The 11 crystals of space group P3m1 below are listed with their density and volume per atom, computed by PBEsol in GPAW 26.7.0. The mean atomic mass is fixed by the formula and does not depend on the calculations.

| crystal | density (g/cm³) | mean atomic mass (u) | volume per atom (Å³) |
|---|---|---|---|
| Ti3GeO8 | 2.019 | 28.69 | 23.59 |
| HfTiSn2O8 | 2.927 | 49.31 | 27.98 |
| SiGe5C2 | 5.145 | 51.91 | 16.75 |
| Si7Ge3Sn2 | 3.946 | 54.33 | 22.86 |
| CeYO3 | 6.540 | 55.40 | 14.07 |
| CaHfS3 | 4.894 | 62.95 | 21.36 |
| Cd6TeS5 | 5.123 | 80.20 | 26.00 |
| Sn2SeS | 5.524 | 87.11 | 26.19 |
| Cu5Pd4Sn3 | 10.290 | 91.63 | 14.79 |
| IrRu3 | 15.259 | 123.86 | 13.48 |
| CuAgAuBi | 12.475 | 144.34 | 19.21 |

HfTiSn2O8 has the largest volume per atom in the table, 27.98 Å³. The smallest is that of IrRu3, 13.48 Å³. The table shows a broad inverse relation between density and volume per atom: a higher density usually accompanies a smaller volume per atom.

Counter to this, Sn2SeS combines a higher density than Si7Ge3Sn2 (5.524 g/cm³ against 3.946 g/cm³) with a larger volume per atom (26.19 Å³ against 22.86 Å³). Mean atomic mass: 87.11 u for Sn2SeS, 54.33 u for Si7Ge3Sn2. The heavier atoms account for the higher density of Sn2SeS, despite its larger volume per atom. The tendency also fails for CuAgAuBi relative to CeYO3. With a higher density (12.475 g/cm³ against 6.540 g/cm³), CuAgAuBi has a volume per atom of 19.21 Å³, which is larger than the 14.07 Å³ of CeYO3. The higher density of CuAgAuBi compared with CeYO3, in spite of a larger volume per atom, is due to heavier atoms. The mean atomic mass is 144.34 u in CuAgAuBi and 55.40 u in CeYO3. Within the table, the 3 crystals that contain sulfur show a mean volume per atom of 24.52 Å³, compared with 19.09 Å³ for those that do not. Pair with matching density but differing volume per atom: SiGe5C2 (5.145 g/cm³, 16.75 Å³) and Cd6TeS5 (5.123 g/cm³, 26.00 Å³).